This table holds calculated values for 12 films with (11-20) faces. It gives their electron affinity and band gap. BLYP in SIESTA was used. The structures come from an earlier relaxation with PBEsol.

| crystal | crystal structure | film | electron affinity (eV) | band gap (eV) |
|---|---|---|---|---|
| LuYO3(11-20) | P3m1 | 3.6 Å | 1.213 | 3.062 |
| ScAlN2(11-20) | R-3m | 6.1 Å | 2.115 | 1.305 |
| ZnTe(11-20) | wurtzite | 6.4 Å | 2.686 | 2.393 |
| Al4C3(11-20) | R-3m | 8.3 Å | 3.284 | 1.035 |
| GaInAs2(11-20) | P3m1 | 4.1 Å | 3.289 | 1.771 |
| MgCdSeS(11-20) | P3m1 | 8.3 Å | 3.493 | 2.551 |
| GaAlAs2(11-20) | R3m | 12.0 Å | 3.676 | 1.149 |
| SnGeSiC(11-20) | R3m | 7.5 Å | 3.935 | 0.186 |
| ScInO3(11-20) | R3c | 10.8 Å | 4.086 | 2.150 |
| Ga3SbAsP(11-20) | P3m1 | 6.1 Å | 4.254 | 0.319 |
| Li2NbBiO6(11-20) | R-3 | 7.8 Å | 5.807 | 0.994 |
| RhF3(11-20) | R-3c | 4.9 Å | 6.457 | 0.280 |

The band gap and the electron affinity tend to move in opposite directions. A larger band gap mostly goes with a smaller electron affinity. Compare MgCdSeS(11-20) and ScAlN2(11-20). MgCdSeS(11-20) has a larger band gap, 2.551 eV against 1.305 eV. Yet its electron affinity is larger, 3.493 eV against 2.115 eV. The mean band gap is 2.069 eV for the crystals that contain oxygen. There are 3 of them. The mean for all other crystals is 1.221 eV. The band gap is largest for LuYO3(11-20) (3.062 eV) and smallest for SnGeSiC(11-20) (0.186 eV).